Volume per atom and effective hole mass calculated for crystals of four elements

The following table gathers 6 crystals of four elements. For each of them, the volume per atom and effective hole mass were obtained by calculation with PBE+D3(BJ) in SIESTA.

| crystal | structure | volume per atom (Å³) | hole mass (mₑ) |
|---|---|---|---|
| CsSnI2Cl | Pmmm | 41.64 | 0.353 |
| ZnCdHgTe3 | P3m1 | 33.45 | 0.083 |
| ZnIn2Te2Se2 | Fmm2 | 30.64 | 0.151 |
| Bi2Se2ICl | Pmn2_1 | 29.39 | 0.865 |
| Zn2BeHgTe4 | C2 | 28.86 | 0.220 |
| Ag2Bi2SO3 | Imm2 | 18.29 | 0.236 |

Of all the crystals in the table, Bi2Se2ICl has the largest effective hole mass, 0.865 mₑ, and ZnCdHgTe3 the smallest, 0.083 mₑ. If one sorts the table by volume per atom, the effective hole mass shows no clear pattern along the list. For Bi2Se2ICl the volume per atom is 29.39 Å³, for Zn2BeHgTe4 it is 28.86 Å³, hardly different. The effective hole mass of the two, 0.865 mₑ and 0.220 mₑ, differs clearly. Taking the 3 crystals that contain tellurium on their own, we find a mean effective hole mass of 0.151 mₑ. For the remaining crystals the mean is 0.485 mₑ.